Results: maximum atomic spin moment and maximum gap near the Fermi level of point defects in crystals that contain zirconium

The values of maximum atomic spin moment and maximum gap near the Fermi level shown here for 14 point defects in crystals that contain zirconium come from LDA calculations carried out in SIESTA. For the structures, we used geometries relaxed with PBEsol.

```
crystal,crystal structure,defect,max. spin moment of an atom (μB),max. gap near the Fermi level (eV)
ZrHfSi2O8,I-4m2,"Si vacancy (site 1 of 2), cell of 35 atoms",0.802,3.711
ZrHfO4,I4_1/a,"Li interstitial, cell of 25 atoms",0.152,3.447
Zr2SiGeO8,I-4,"Ta-doped, cell of 24 atoms",0.663,3.377
ZrO2,P4_2/nmc,"Zr vacancy, cell of 23 atoms",0.653,3.249
Ba3Zr2O7,I4/mmm,"Ba vacancy (9-fold site), cell of 23 atoms",0.314,3.089
Zr3HfO8,P-42m,"Zr vacancy (site 1 of 2), cell of 23 atoms",0.652,3.070
ZrSiO4,I4_1/a,12.5% N,0.709,2.731
ZrHfGe2O8,I-4,"N-doped, cell of 24 atoms",0.726,2.679
BaZrO3,I4/mcm,"N-doped, cell of 30 atoms",0.634,2.088
Ba2ZrHfO6,P4/mmm,"N-doped, cell of 30 atoms",0.732,2.044
BaSrZrTiO6,P4_2/m,"V-doped, cell of 40 atoms",0.777,1.462
Ba2ZrSnO6,P4/mmm,"N-doped, cell of 40 atoms",0.603,1.076
ZrSiC2,R3m,"B-doped, +3.6% biaxial strain in the (0001) plane, cell of 28 atoms",0.365,0.820
Zr2NiPdSn2,R3m,"Pd-on-Zr antisite (10-fold site), cell of 24 atoms",0.001,0.412
```

The maximum gap near the Fermi level ranges from 0.412 eV for the Pd-on-Zr antisite in Zr2NiPdSn2 up to 3.711 eV for the Si vacancy in ZrHfSi2O8. Set against each other, the maximum gap near the Fermi level and the maximum atomic spin moment of these crystals show no clear connection. The maximum gap near the Fermi level of the Ba vacancy in Ba3Zr2O7 and of the Zr vacancy in Zr3HfO8 is nearly identical, at 3.089 eV and 3.070 eV, yet the maximum atomic spin moment is 0.314 μB for the Ba vacancy in Ba3Zr2O7 and 0.652 μB for the Zr vacancy in Zr3HfO8.